# Films that contain zinc compared by electron affinity, band gap and ionisation energy

For 15 films that contain zinc, the electron affinity, band gap and ionisation energy given here were calculated with PBEsol, using VASP.

```
crystal          crystal structure                     film  electron affinity (eV)  band gap (eV)  ionisation energy (eV)
ZnO(10-10)                wurtzite                   11.2 Å                   4.996           0.86                   5.854
Zn3Se2O(110)                     –   12 Å, O at the surface                   4.784           0.43                   5.214
ZnHgTeSe(11-20)                R3m                    6.5 Å                   4.298           0.99                   5.286
MgZnHgS3(11-20)               P3m1                    7.9 Å                   4.197           1.85                   6.047
ZnSiN2(11-20)                 P3m1                    7.6 Å                   4.153           1.09                   5.247
ZnHg4Se5(11-20)                R3m                    4.3 Å                   4.119           1.31                   5.427
BaZn2As2(101)                    –  12 Å, As at the surface                   4.099           0.34                   4.441
MgZnHgTe3(100)                Imm2                    8.9 Å                   3.938           1.31                   5.252
ZnS(110)               zinc blende                   15.2 Å                   3.737           2.29                   6.028
ZnBeO2(110)                  I-42d                    9.0 Å                   3.659           2.72                   6.383
ZnSe(11-20)               wurtzite                    6.0 Å                   3.598           2.32                   5.918
MgZn2Te3(11-20)               P3m1                    8.7 Å                   3.413           2.01                   5.418
Zn3SbP5(001)                     –  14 Å, Sb at the surface                   3.210           1.19                   4.402
MgZnO2(001)                      –  11 Å, Zn at the surface                   3.143           1.39                   4.530
ZnPbS2(010)                     Cm                    3.7 Å                   3.023           2.52                   5.548
```

With 6.383 eV, ZnBeO2(110) shows the highest ionisation energy of the set, while Zn3SbP5(001), with 4.402 eV, shows the lowest. A tendency can be seen for the band gap to be larger in those crystals whose ionisation energy is higher. An exception is ZnO(10-10) compared with MgZnO2(001): its ionisation energy is higher, 5.854 eV against 4.530 eV, yet its band gap, 0.86 eV, is smaller than the 1.39 eV of MgZnO2(001). Separating the 3 crystals that contain sulfur from the others gives mean ionisation energy values of 5.874 eV and 5.281 eV respectively.